The minimum direct gap and electron affinity given here for 15 films that contain silicon come from AM05 calculations in SIESTA. Geometries come from a prior relaxation with PBEsol.

| crystal | crystal structure | film | minimum direct gap (eV) | electron affinity (eV) |
|---|---|---|---|---|
| MgSiN2(100) | Pna2_1 | 5.3 Å | 2.591 | 2.097 |
| Lu2Si2O7(110) | C2/m | 10.6 Å | 4.269 | 2.213 |
| Si3Ge2(001) | C2/m | 5.3 Å, H-capped | 2.264 | 2.860 |
| SiSn(010) | Cm | 4.2 Å, H-capped | 1.889 | 2.906 |
| ZnSiN2(100) | Pna2_1 | 10.5 Å | 2.193 | 3.307 |
| Si2Sn(101) | I4_1/amd | 4.0 Å, H-capped | 1.354 | 3.328 |
| SiC(110) | zinc blende | 15.4 Å, H-capped | 1.569 | 3.405 |
| SiGe(10-10) | wurtzite | 13.5 Å, H-capped | 0.778 | 3.417 |
| SiGeSn2(11-20) | R3m | 8.5 Å, H-capped | 1.050 | 3.519 |
| CdSiCS(11-20) | P3m1 | 8.3 Å | 0.857 | 3.778 |
| SnGeSiC(11-20) | P3m1 | 3.7 Å | 0.774 | 3.906 |
| SiO2(100) | rutile | 6.3 Å | 4.491 | 4.173 |
| Si3Ge2C(11-20) | P3m1 | 3.6 Å | 0.707 | 4.247 |
| TiPdSi2(010) | Pmc2_1 | 4.8 Å | 0.208 | 4.367 |
| Si3N4(0001) | P6_3/m | 4.4 Å | 1.307 | 4.551 |

A larger electron affinity tends to go with a smaller minimum direct gap. The tendency fails for SiO2(100) compared with Si2Sn(101): electron affinity 4.173 eV against 3.328 eV, yet minimum direct gap 4.491 eV against 1.354 eV, so its minimum direct gap is larger despite its larger electron affinity. Si3N4(0001) is also an exception: its electron affinity is larger than that of SnGeSiC(11-20) (4.551 eV against 3.906 eV), yet its minimum direct gap, 1.307 eV, is larger than the 0.774 eV of SnGeSiC(11-20). Similar electron affinity does not imply similar minimum direct gap: SiO2(100) and Si3Ge2C(11-20) have 4.173 eV and 4.247 eV but 4.491 eV and 0.707 eV. The largest electron affinity belongs to Si3N4(0001) (4.551 eV), the smallest electron affinity to MgSiN2(100) (2.097 eV).